The table below lists the band gap, density and volume per atom of 6 crystals of space group I-42d, calculated with MS2 in VASP 6.6.1.

| crystal | band gap (eV) | density (g/cm³) | volume per atom (Å³) |
|---|---|---|---|
| GeS2 | 3.2 | 3.1 | 24.202 |
| SnS2 | 2.4 | 3.5 | 28.947 |
| AlAgS2 | 2.4 | 3.9 | 21.048 |
| AlAgSe2 | 1.7 | 5.0 | 24.300 |
| SnPb3 | 0.0 | 10.3 | 29.872 |
| Sn3Pb | 0.0 | 8.4 | 27.798 |

Among the 3 crystals that contain sulfur, the band gap averages 2.7 eV, whereas the remaining crystals average 0.6 eV. On the whole, the density is lower where the band gap is larger.